# Crystals that contain chlorine, calculated band gaps

This memo covers 18 crystals that contain chlorine. Their band gaps were calculated with VASP using r2SCAN, and the results are tabulated below. Structural relaxation was carried out separately, with PBEsol, prior to these calculations. The mean atomic mass column comes from the formula alone and involves no calculation.

```
crystal,structure,mean atomic mass (u),band gap (eV)
Pb2NCl,P-4m2,116,0.00
InTlBrCl,P4mm,109,1.65
Cd2SbCl,P3m1,96,0.00
Bi2Sb2P3Cl3,Cm,86,0.00
Cs2Sn2Br3Cl3,P-4m2,85,0.60
Cs2PdCl4,P4/mmm,73,2.07
SrTaP2Cl,Ima2,73,0.00
Sn2NCl,P-4m2,72,0.00
K2OsBr3Cl3,Fmm2,68,0.00
Pd2NCl,P-4m2,66,0.00
Rb2WCl6,Fm-3m,63,0.00
K2TiBr2Cl4,Imm2,48,1.78
K2PdCl4,P4/mmm,47,1.81
K4BiPCl12,R-3m,46,0.93
K2BrClO6,Cm,29,4.21
Li4H8I3ClO4,Pm,26,4.29
Na2BrClO6,Cm,26,4.22
Li4H8Br3ClO4,Pm,19,5.39
```

A higher mean atomic mass tends to go with a smaller band gap, although not in every case. Compare InTlBrCl with K2OsBr3Cl3: mean atomic mass 109 u against 68 u, band gap 1.65 eV against 0.00 eV. Here the higher mean atomic mass comes with a larger band gap, contrary to the tendency.